Films that contain oxygen: ionisation energy, electron affinity and band gap

For 12 films that contain oxygen, the table gives the ionisation energy, electron affinity and band gap as calculated with LDA in VASP 6.6.1. The crystal structures were relaxed beforehand with PBEsol, a different method from the one used for these values.

| crystal | crystal structure | film | ionisation energy (eV) | electron affinity (eV) | band gap (eV) |
|---|---|---|---|---|---|
| SnO2(100) | rutile | 7.1 Å | 8.3 | 6.672 | 1.6 |
| TiO2(010) | Pbca | 9.2 Å | 8.2 | 5.699 | 2.5 |
| TaVO5(010) | P2_1/m | 9.3 Å | 6.7 | 5.629 | 1.0 |
| Ta2O5(010) | Cmmm | 13.0 Å | 5.9 | 5.109 | 0.8 |
| Ag2O(111) | Pn-3m | 5.4 Å | 5.7 | 5.015 | 0.7 |
| LaNbSi2O8(100) | I-4m2 | 10.3 Å | 7.3 | 4.793 | 2.5 |
| TeO2(101) | P4_12_12 | 8.1 Å | 6.3 | 4.014 | 2.3 |
| NaTaO3(11-20) | R3c | 11.0 Å | 6.9 | 3.903 | 2.9 |
| ZrSiO4(001) | I4_1/a | 7.8 Å | 7.7 | 3.608 | 4.1 |
| LiAlO2(001) | P4_12_12 | 7.8 Å | 6.6 | 2.881 | 3.7 |
| Lu2O3(10-11) | P-3m1 | 8.1 Å | 5.9 | 2.516 | 3.3 |
| Al2O3(0001) | R-3c | 8.7 Å | 7.0 | 2.174 | 4.8 |

Looking at the electron affinity column, the largest value belongs to SnO2(100) (6.672 eV) and the smallest to Al2O3(0001) (2.174 eV). A larger band gap mostly goes with a smaller electron affinity in this table. Compare SnO2(100) with Ag2O(111). The band gap of SnO2(100) is larger (1.6 eV against 0.7 eV), while its electron affinity is larger (6.672 eV against 5.015 eV). Likewise, TiO2(010) does not fit the pattern when set beside Ta2O5(010). Its band gap is larger (2.5 eV against 0.8 eV), yet the electron affinity of TiO2(010) is larger than that of Ta2O5(010), 5.699 eV against 5.109 eV.